**Films with (110) faces compared by minimum direct gap, surface energy, electron affinity and ionisation energy**

This table contains calculated values of minimum direct gap, surface energy, electron affinity and ionisation energy for 6 films with (110) faces. All calculations were done in SIESTA using PBE+D3.

<table>
<tr><th>crystal</th><th>crystal structure</th><th>film</th><th>minimum direct gap (eV)</th><th>surface energy (J/m²)</th><th>electron affinity (eV)</th><th>ionisation energy (eV)</th></tr>
<tr><td>CdS(110)</td><td>zinc blende</td><td>10.3 Å</td><td>1.749</td><td>0.624</td><td>4.086</td><td>5.84</td></tr>
<tr><td>AlN(110)</td><td>zinc blende</td><td>4.6 Å</td><td>2.047</td><td>2.825</td><td>3.592</td><td>5.23</td></tr>
<tr><td>H4BrN(110)</td><td>P-43m</td><td>8.4 Å</td><td>3.963</td><td>0.311</td><td>1.471</td><td>5.43</td></tr>
<tr><td>ZnSe(110)</td><td>zinc blende</td><td>4.0 Å</td><td>2.654</td><td>0.501</td><td>3.245</td><td>5.90</td></tr>
<tr><td>InSb(110)</td><td>zinc blende</td><td>7.0 Å</td><td>0.845</td><td>0.554</td><td>4.076</td><td>4.43</td></tr>
<tr><td>CdO(110)</td><td>zinc blende</td><td>9.0 Å</td><td>0.638</td><td>1.050</td><td>4.976</td><td>5.61</td></tr>
</table>

No clear relation between the minimum direct gap and the ionisation energy can be seen in this table. The highest ionisation energy in the table is that of ZnSe(110), 5.90 eV, and the lowest is that of InSb(110), 4.43 eV.